### Calculated band gap, effective electron mass and effective hole mass of sheets that contain selenium

The table below lists the calculated band gap, effective electron mass and effective hole mass of 7 sheets that contain selenium, obtained with PBE in GPAW. All geometries come from an earlier relaxation with PBE+D3(BJ).

```
crystal            form  band gap (eV)  electron mass (mₑ)  hole mass (mₑ)
Ga2SeS     single layer          2.275               0.197             2.9
Ga2InSe2S      2 layers          1.441               0.173             4.0
InSe           2 layers          1.105               0.158             2.2
Ga2TeSe        3 layers          0.593               0.141             1.2
Bi2Te2Se       2 layers          0.481               0.081             0.3
GeSn2Se6   single layer          0.480               0.309             0.3
Sb4Te3Se3      2 layers          0.425               0.115             0.3
```

The 3 crystals that contain gallium have a mean effective hole mass of 2.7 mₑ. The others average 0.8 mₑ. As a rule, though not without exceptions, a larger band gap goes together with a larger effective hole mass in this table. Against the tendency, Ga2SeS combines a larger band gap than Ga2InSe2S (2.275 eV against 1.441 eV) with an effective hole mass that is smaller (2.9 mₑ against 4.0 mₑ).